We calculated the shear modulus and transverse speed of sound of 9 crystals that contain sulfur with PET-MAD-S 1.6 in UPET 0.3.1, and the results are listed below. The mean atomic mass is included for reference and follows from the formula alone.

| crystal | shear modulus (GPa) | transverse speed of sound (km/s) | mean atomic mass (u) |
|---|---|---|---|
| Mg2GaAgS4 (I-42m) | 20 | 2.472 | 44 |
| Ba2SrSO6 (Fm-3m) | 70 | 3.421 | 49 |
| Zn6BeHgS8 (P3m1) | 32 | 2.643 | 54 |
| YAgS2 (P-42_1m) | 33 | 2.589 | 65 |
| InCd2AgS4 (Pmn2_1) | 14 | 1.685 | 72 |
| Cu2HgSiSe3S (Cm) | 26 | 2.066 | 78 |
| ZnHg2SeS2 (Cm) | 19 | 1.654 | 102 |
| HgS (zinc blende) | 12 | 1.255 | 116 |
| CdHg4Se4S (Imm2) | 13 | 1.340 | 126 |

The transverse speed of sound and the shear modulus mostly go up together in this table: a higher transverse speed of sound usually comes with a higher shear modulus. Not all crystals follow this pattern. The transverse speed of sound is higher for Mg2GaAgS4 (2.472 km/s) than for Cu2HgSiSe3S (2.066 km/s), whereas the shear modulus of Mg2GaAgS4 (20 GPa) is lower than that of Cu2HgSiSe3S (26 GPa). No crystal here goes above the transverse speed of sound of Ba2SrSO6, which is 3.421 km/s, or below that of HgS, which is 1.255 km/s.